Calculated minimum direct gaps of crystals of four elements

For 12 crystals of four elements I ran PBE calculations in Quantum ESPRESSO 7.5. The table shows the resulting minimum direct gaps. The mean atomic mass column comes straight from the chemical formula, not from the calculations.

```
crystal	structure	minimum direct gap (eV)	mean atomic mass (u)
Al2GaInSb4	Cm	0.172	90.7
Ba3ZnP2O	P4/mmm	0.642	79.3
BaBPF10	P-62m	7.210	28.4
LaYTa2O8	C2	4.212	59.8
Li2ZrMoO6	R3	2.743	29.7
LuY2ClO4	P4/mmm	2.224	56.5
Cs2SnI4Br2	I4/mmm	0.411	116.9
CsHf2InO6	P4/mmm	0.468	70.1
CaZnI2F2	R-3m	3.097	66.2
CaHgI2F2	R-3m	2.450	88.7
Al2Ga3Sb2As3	I-4m2	0.180	73.1
LuGaIn2O6	R3	2.083	57.0
```

Of all the entries, BaBPF10 comes out with the largest minimum direct gap (7.210 eV), while the smallest minimum direct gap belongs to Al2GaInSb4 (0.172 eV). As a rough trend, the entries with a larger minimum direct gap have a lower mean atomic mass. It doesn't hold for every pair. For CaZnI2F2 I get a minimum direct gap of 3.097 eV and a mean atomic mass of 66.2 u, for LuY2ClO4 a minimum direct gap of 2.224 eV and a mean atomic mass of 56.5 u, so CaZnI2F2 has the larger minimum direct gap but its mean atomic mass is higher. Taking only the 3 crystals that contain fluorine, the average minimum direct gap is 4.252 eV. The remaining crystals average 1.459 eV.